# Calculated minimum direct gap, ionisation energy and electron affinity of films with (11-20) faces that contain oxygen

Here you will find 14 films with (11-20) faces that contain oxygen with their minimum direct gap, ionisation energy and electron affinity, each value calculated using PBE0@PBE as implemented in GPAW 26.7.0. Structures were relaxed with PBE first, and the properties were then calculated on those fixed structures with a different method.

| crystal | crystal structure | film | minimum direct gap (eV) | ionisation energy (eV) | electron affinity (eV) |
|---|---|---|---|---|---|
| LaLuO3(11-20) | – | 8 Å, La at the surface | 5.375 | 5.870 | 0.807 |
| La2SO2(11-20) | P-3m1 | 10.2 Å | 4.536 | 5.260 | 0.868 |
| LaYO3(11-20) | P3m1 | 3.8 Å | 5.310 | 5.998 | 0.945 |
| Cs2O(11-20) | R-3m | 8.5 Å | 2.628 | 3.534 | 0.951 |
| LaLu2YO6(11-20) | – | 8 Å, Y at the surface | 5.180 | 6.125 | 1.203 |
| BaHgO2(11-20) | R-3m | 4.2 Å | 5.040 | 6.327 | 1.451 |
| YAlO3(11-20) | R-3c | 5.3 Å | 6.296 | 7.913 | 1.638 |
| NaLaSeO(11-20) | R3m | 16.0 Å | 3.246 | 4.920 | 1.674 |
| LiTaO3(11-20) | R3c | 10.4 Å | 5.973 | 8.243 | 2.270 |
| Na2TaNbO6(11-20) | R-3 | 11.1 Å | 5.440 | 7.983 | 2.612 |
| MgZnO2(11-20) | R-3m | 7.6 Å | 3.251 | 6.496 | 3.244 |
| BaSb2O6(11-20) | P-31m | 10.8 Å | 4.629 | 8.749 | 4.121 |
| AlGaO3(11-20) | R-3 | 9.9 Å | 4.678 | 8.815 | 4.137 |
| Li2NbBiO6(11-20) | R-3 | 7.9 Å | 3.116 | 8.759 | 5.669 |

Looking down the table, you will see that a larger electron affinity mostly comes with a higher ionisation energy, although not in every case. Compare LaLuO3(11-20) with Cs2O(11-20). The ionisation energy is 5.870 eV for LaLuO3(11-20) and 3.534 eV for Cs2O(11-20), so LaLuO3(11-20) has the higher ionisation energy. Even so, its electron affinity is smaller: 0.807 eV against 0.951 eV.

At 5.669 eV, Li2NbBiO6(11-20) tops the table in electron affinity, while LaLuO3(11-20) sits at the bottom with 0.807 eV. For the 5 entries that contain lanthanum, the electron affinity averages 1.099 eV. For all other entries the average is 2.899 eV.